Below are distance to the site's neighbours and change in volume per atom of 8 point defects in crystals that contain nitrogen. None of the values is measured. They were computed in Quantum ESPRESSO with PBE.

```
crystal,crystal structure,defect,mean distance to neighbours (Å),change in volume (%)
Al2PN,P3m1,12.5% Cd,2.203,1.5
B3PN2,Cm,"Si-doped, cell of 36 atoms",1.678,6.6
WMoN2,P3m1,"25% S, −1.6% biaxial strain in the (0001) plane",2.521,8.0
ScN,rock salt,6.25% C,2.275,0.7
YSc2N3,C2/m,"O-doped, cell of 24 atoms",2.381,-0.4
Si3N4,P31c,"O-doped, cell of 28 atoms",1.834,1.5
ZrN,NiAs type,5.56% P,2.488,2.8
BN,zinc blende,6.25% Zn,1.849,5.2
```

In this set, the change in volume per atom does not follow the distance to the site's neighbours in any clear way. WMoN2 with 25% S has the largest distance to the site's neighbours in the table: 2.521 Å. Si-doped B3PN2 has the smallest: 1.678 Å.